# Band gaps of crystals of space group R-3m that contain oxygen

With WC in FLEUR, the band gaps were calculated for 17 crystals of space group R-3m that contain oxygen. The table collects the results. Before these calculations, the crystal structures had been relaxed with PBEsol. Unlike the other columns, the mean atomic mass was not calculated but taken from the formula.

```
crystal     mean atomic mass (u)  band gap (eV)
LiMoO2                     33.72          0.000
HfSnO4                     60.20          2.265
LiAlO2                     16.48          6.376
Li4Fe3NiO8                 23.87          0.000
NaTlO2                     64.84          0.659
NiPtO2                     71.44          0.000
LiCoO2                     24.47          1.041
Li4Co3NiO8                 24.45          0.000
LiCrO2                     22.73          0.897
GaCuO2                     41.32          0.913
LiTiO2                     21.70          0.000
KTlO2                      68.87          0.953
RbTlO2                     80.46          0.928
NiO                        37.35          0.811
Li4Mn3NiO8                 23.70          0.000
Zr3HfO8                    48.35          3.370
Sr2SO                      55.82          2.254
```

Along NaTlO2 0.659 eV, KTlO2 0.953 eV, RbTlO2 0.928 eV, where one element moves down its group of the periodic table, the band gap follows no single direction. Sorting the entries by band gap does not put them in any recognisable order of mean atomic mass.

Averaged over the 5 crystals that contain nickel, the band gap is 0.162 eV, against 1.638 eV for the rest. Similar band gap (0.913 eV for GaCuO2, 0.928 eV for RbTlO2) goes here with a clearly different mean atomic mass (41.32 u and 80.46 u).